## Effective electron mass and minimum direct gap of crystals of three elements

In this exercise we look at 7 crystals of three elements. Their effective electron mass and minimum direct gap were calculated with rev-vdW-DF2, using CP2K, and are listed in the table. The crystal structures were relaxed beforehand with PBEsol, a different method from the one used for these values. Only the formula is needed for the mean atomic mass, so it does not depend on the calculations.

```
crystal   structure  mean atomic mass (u)  electron mass (mₑ)  minimum direct gap (eV)
Al2In5N7         C2                    52               0.082                     0.59
MgZn2O3        P3m1                    34               0.208                     1.23
HfSnS4         Imma                    71               0.245                     0.33
YClO         P4/nmm                    47               0.542                     5.12
ZrSi2O6          C2                    27               0.569                     5.31
Zr3HfO8        Pmm2                    48               0.816                     4.22
ZrSi2N4         R3m                    29               0.832                     2.22
```

A higher mean atomic mass mostly goes with a smaller minimum direct gap in this table. Compare YClO with ZrSi2N4. The mean atomic mass of YClO is higher (47 u against 29 u), while its minimum direct gap is larger (5.12 eV against 2.22 eV). A second exception involves Zr3HfO8 and MgZn2O3. Zr3HfO8 has the higher mean atomic mass (48 u against 34 u), yet its minimum direct gap of 4.22 eV is larger than the 1.23 eV found for MgZn2O3. Splitting the table, the 4 crystals that contain oxygen give a mean minimum direct gap of 3.97 eV and the remaining ones 1.05 eV. Of all the crystals listed, ZrSi2O6 has the largest minimum direct gap (5.31 eV) and HfSnS4 the smallest (0.33 eV).